Table of formation energy, volume per atom and lattice parameter b: crystals of space group Pm that contain nitrogen

Below are the formation energy, volume per atom and lattice parameter b of 10 crystals of space group Pm that contain nitrogen, all calculated in UPET at the PET-OMat-S+D3(BJ) level.

```
crystal       formation energy (eV/atom)  volume per atom (Å³)  b (Å)
AlIn3AsN3                         -0.230                 16.99  3.668
Hf5GeN8                           -1.376                 15.18  3.484
Hf2GeN4                           -1.086                 14.82  3.369
GeSn2N4                            0.075                 14.87  3.315
Zr2HfSi2GeN8                      -1.092                 13.88  3.188
Si3GeSn2N8                        -0.527                 12.50  3.095
HfSi2Ge3N8                        -0.696                 12.51  3.084
Si2GeSn2CN8                       -0.159                 11.84  3.055
Sc2Al3B3N8                        -1.194                  9.43  2.993
V3B3N8                            -0.581                  9.60  2.775
```

In most pairs of crystals, the one with the larger lattice parameter b also has the larger volume per atom. Compare Hf2GeN4 and GeSn2N4: the lattice parameter b is 3.369 Å against 3.315 Å, so larger for Hf2GeN4, but the volume per atom of Hf2GeN4, 14.82 Å³, is smaller than the 14.87 Å³ of GeSn2N4. AlIn3AsN3 has the largest lattice parameter b in the table, 3.668 Å, and V3B3N8 the smallest, 2.775 Å.